### Computed elastic constant C33, elastic constant C44, bulk modulus and volume per atom for crystals that contain bismuth

The table lists the elastic constant C33, elastic constant C44, bulk modulus and volume per atom of 10 crystals that contain bismuth, all calculated with optB88-vdW in CP2K 2026.2.

```
crystal    structure  C33 (GPa)  C44 (GPa)  bulk modulus (GPa)  volume per atom (Å³)
BiSbBr6           R3       20.1        6.4                12.7                  35.4
KZnBi         P4/nmm       32.1        7.3                21.8                  31.8
Bi2Te2Se        R-3m       33.4       17.8                30.3                  34.6
BiSbTe2Se        R3m       33.5       18.1                30.4                  33.7
SnBiSbTe4        R3m       37.6       25.1                31.2                  35.4
BiSbTeSe2        R3m       39.5       24.5                34.2                  31.3
CsBiS2          R-3m       73.0       27.7                40.5                  31.3
AlGaBi2         P3m1       78.5       16.7                36.5                  33.7
HgSiBiN         P3m1      110.1        0.5                50.4                  24.1
AgBiO2          R-3m      180.5       12.6                84.3                  19.3
```

Crystals with a larger volume per atom mostly have a lower bulk modulus. Compare SnBiSbTe4 and KZnBi. Although the volume per atom of SnBiSbTe4 is larger (35.4 Å³ against 31.8 Å³), its bulk modulus (31.2 GPa) is higher than the 21.8 GPa of KZnBi. On average, the volume per atom is 34.0 Å³ for the 4 crystals that contain antimony and 29.1 Å³ for the rest.